For 6 crystals that contain tellurium, the mean nearest-neighbour distance and density were computed with PET-MAD-S 1.6 using UPET, and the results are collected in the following table.

```
crystal           mean nearest-neighbour distance (Å)  density (g/cm³)
Pb4TeSe2S (P4mm)                                2.962             7.75
GaInTeSe (P2/m)                                 2.879             6.35
Zr3Te2S (R32)                                   2.813             6.98
Mg3Te2Se (I-4m2)                                2.700             3.62
Li2AlGaTe4 (I-4)                                2.661             4.30
GaInCu2Te4 (I-4)                                2.616             5.92
```

Of the crystals listed, Pb4TeSe2S has the largest mean nearest-neighbour distance, 2.962 Å, and GaInCu2Te4 has the smallest mean nearest-neighbour distance, 2.616 Å. When the crystals are compared in pairs, the one with the larger mean nearest-neighbour distance usually also has the higher density. This does not hold for Mg3Te2Se compared with GaInCu2Te4. With a larger mean nearest-neighbour distance, 2.700 Å versus 2.616 Å, Mg3Te2Se nonetheless has a lower density, 3.62 g/cm³ versus 5.92 g/cm³.